Maximum atomic spin moment and degree of spin polarisation near the Fermi level across crystals of space group I4/mmm

The table below gives maximum atomic spin moment and degree of spin polarisation near the Fermi level for 14 crystals of space group I4/mmm, all calculated with PBE using GPAW. Before these calculations, the structures had been relaxed with PBEsol.

```json
[
  {"crystal": "Ba2CuI2Cl4", "max. spin moment of an atom (μB)": 0.136, "degree of spin polarisation (%)": 3.55},
  {"crystal": "CeGa2Ni2", "max. spin moment of an atom (μB)": 0.333, "degree of spin polarisation (%)": 24.67},
  {"crystal": "Cs2CuO2", "max. spin moment of an atom (μB)": 0.357, "degree of spin polarisation (%)": 99.25},
  {"crystal": "Ti2AlAg", "max. spin moment of an atom (μB)": 0.363, "degree of spin polarisation (%)": 9.13},
  {"crystal": "LaCo2P2", "max. spin moment of an atom (μB)": 0.379, "degree of spin polarisation (%)": 38.17},
  {"crystal": "Ce2AsO2", "max. spin moment of an atom (μB)": 0.428, "degree of spin polarisation (%)": 91.23},
  {"crystal": "Ce2SbO2", "max. spin moment of an atom (μB)": 0.462, "degree of spin polarisation (%)": 93.49},
  {"crystal": "Ce2BiO2", "max. spin moment of an atom (μB)": 0.512, "degree of spin polarisation (%)": 90.37},
  {"crystal": "Ni2Au", "max. spin moment of an atom (μB)": 0.521, "degree of spin polarisation (%)": 67.07},
  {"crystal": "Sr2RhO4", "max. spin moment of an atom (μB)": 0.637, "degree of spin polarisation (%)": 39.10},
  {"crystal": "CdFe4P4S", "max. spin moment of an atom (μB)": 0.912, "degree of spin polarisation (%)": 11.82},
  {"crystal": "HfCo2Pt2", "max. spin moment of an atom (μB)": 1.641, "degree of spin polarisation (%)": 46.95},
  {"crystal": "CsMn2P2", "max. spin moment of an atom (μB)": 1.762, "degree of spin polarisation (%)": 64.40},
  {"crystal": "Fe2Pd", "max. spin moment of an atom (μB)": 2.719, "degree of spin polarisation (%)": 59.39}
]
```

Of all entries, Fe2Pd has the largest maximum atomic spin moment, at 2.719 μB, and Ba2CuI2Cl4 has the smallest, at 0.136 μB. I looked for a link between maximum atomic spin moment and degree of spin polarisation near the Fermi level here and did not find a clear one.